### Calculated Debye temperature, volume per atom, formation energy and bulk modulus for crystals that contain rhodium

This table lists the Debye temperature, volume per atom, formation energy and bulk modulus of 10 crystals that contain rhodium. All values were calculated with PBEsol in the unnamed code.

```json
[
  {"crystal": "Al2RhIr (P4/mmm)", "elastic Debye temperature (K)": 436.65, "volume per atom (Å³)": 13.238, "formation energy (eV/atom)": -1.012, "bulk modulus (GPa)": 229.51},
  {"crystal": "PtRhMo6 (Pm-3)", "elastic Debye temperature (K)": 392.10, "volume per atom (Å³)": 15.084, "formation energy (eV/atom)": -0.064, "bulk modulus (GPa)": 287.84},
  {"crystal": "BaSrRh4Ge4 (C2/m)", "elastic Debye temperature (K)": 322.28, "volume per atom (Å³)": 19.395, "formation energy (eV/atom)": -0.780, "bulk modulus (GPa)": 83.47},
  {"crystal": "AlAgRhRu (F-43m)", "elastic Debye temperature (K)": 360.72, "volume per atom (Å³)": 14.224, "formation energy (eV/atom)": -0.039, "bulk modulus (GPa)": 204.90},
  {"crystal": "Pt5Rh3 (I4/mmm)", "elastic Debye temperature (K)": 335.29, "volume per atom (Å³)": 14.454, "formation energy (eV/atom)": -0.011, "bulk modulus (GPa)": 291.48},
  {"crystal": "Ni2Rh7 (P-31m)", "elastic Debye temperature (K)": 491.04, "volume per atom (Å³)": 12.919, "formation energy (eV/atom)": 0.049, "bulk modulus (GPa)": 277.38},
  {"crystal": "RhIrMo6 (Pm-3)", "elastic Debye temperature (K)": 412.89, "volume per atom (Å³)": 15.008, "formation energy (eV/atom)": -0.056, "bulk modulus (GPa)": 295.93},
  {"crystal": "LuCoRh (Imma)", "elastic Debye temperature (K)": 296.82, "volume per atom (Å³)": 15.277, "formation energy (eV/atom)": -0.522, "bulk modulus (GPa)": 143.08},
  {"crystal": "V6CoRh (Pm-3)", "elastic Debye temperature (K)": 552.64, "volume per atom (Å³)": 12.632, "formation energy (eV/atom)": -0.272, "bulk modulus (GPa)": 233.01},
  {"crystal": "Nb5VCoRh (Pmm2)", "elastic Debye temperature (K)": 424.12, "volume per atom (Å³)": 15.679, "formation energy (eV/atom)": -0.158, "bulk modulus (GPa)": 214.04}
]
```

In most cases a higher Debye temperature goes with a smaller volume per atom. Compare Nb5VCoRh with Pt5Rh3. The Debye temperature is 424.12 K for Nb5VCoRh and 335.29 K for Pt5Rh3. By the tendency, you would expect the opposite of what we find: the volume per atom of Nb5VCoRh is larger, 15.679 Å³ against 14.454 Å³.